Calculated minimum optical phonon frequency, mean nearest-neighbour distance and maximum zone-centre phonon frequency without LO shift for crystals that contain sulfur

The table below lists the minimum optical phonon frequency, mean nearest-neighbour distance and maximum zone-centre phonon frequency without LO shift of 17 crystals that contain sulfur. All values were calculated with PET-OMat-S in UPET.

| crystal | structure | min. optical phonon at Γ (cm⁻¹) | mean nearest-neighbour distance (Å) | max. phonon at Γ, no LO shift (cm⁻¹) |
|---|---|---|---|---|
| Hg2SeS | R3m | 23.92 | 2.63 | 225 |
| BaS | NiAs type | 44.94 | 3.24 | 227 |
| Sc2Ge2Te4S | Cm | −109.81 | 2.75 | 231 |
| CdPb3S4 | R-3m | 35.96 | 2.92 | 236 |
| Na6CS | P-6m2 | 67.44 | 2.69 | 312 |
| Ca3SiS | P3m1 | 66.80 | 2.88 | 312 |
| Cu6TeS5 | P3m1 | 23.83 | 2.27 | 323 |
| ScGaSeS2 | P2/m | 64.17 | 2.48 | 355 |
| HfVS4 | P-4m2 | −93.86 | 2.45 | 380 |
| MoSO | half-Heusler | 305.66 | 2.41 | 391 |
| NiAgSe2S2 | P2/m | 42.36 | 2.33 | 437 |
| Mn4GeS8 | F-43m | 137.44 | 2.24 | 439 |
| LiBePS4 | I-4 | 110.77 | 2.13 | 555 |
| Li6CS | P-6m2 | 119.59 | 2.16 | 561 |
| Be3CdSe2S2 | R3m | 42.02 | 2.20 | 602 |
| TiMoCS | P-6m2 | 89.40 | 2.24 | 642 |
| BaTiH2S2 | Pmm2 | 93.24 | 2.20 | 1466 |

The maximum zone-centre phonon frequency without LO shift spans a range from 225 cm⁻¹ for Hg2SeS up to 1466 cm⁻¹ for BaTiH2S2. These are the lowest and highest values in the table. As a rule, crystals with a higher maximum zone-centre phonon frequency without LO shift have a smaller mean nearest-neighbour distance, though the rule does not hold in every case.

CdPb3S4 does not follow this pattern. Its maximum zone-centre phonon frequency without LO shift of 236 cm⁻¹ is higher than the 225 cm⁻¹ of Hg2SeS, yet its mean nearest-neighbour distance, 2.92 Å, is larger than that of Hg2SeS (2.63 Å). Let us look at one more case that does not follow the pattern. For TiMoCS the maximum zone-centre phonon frequency without LO shift is 642 cm⁻¹ and for LiBePS4 it is 555 cm⁻¹, so TiMoCS has the higher maximum zone-centre phonon frequency without LO shift. Even so, its mean nearest-neighbour distance of 2.24 Å is larger than the value of 2.13 Å for LiBePS4.

Let us look at the signs in the table. A frequency with a minus sign is an imaginary frequency, and its presence means that this form of the structure is not stable.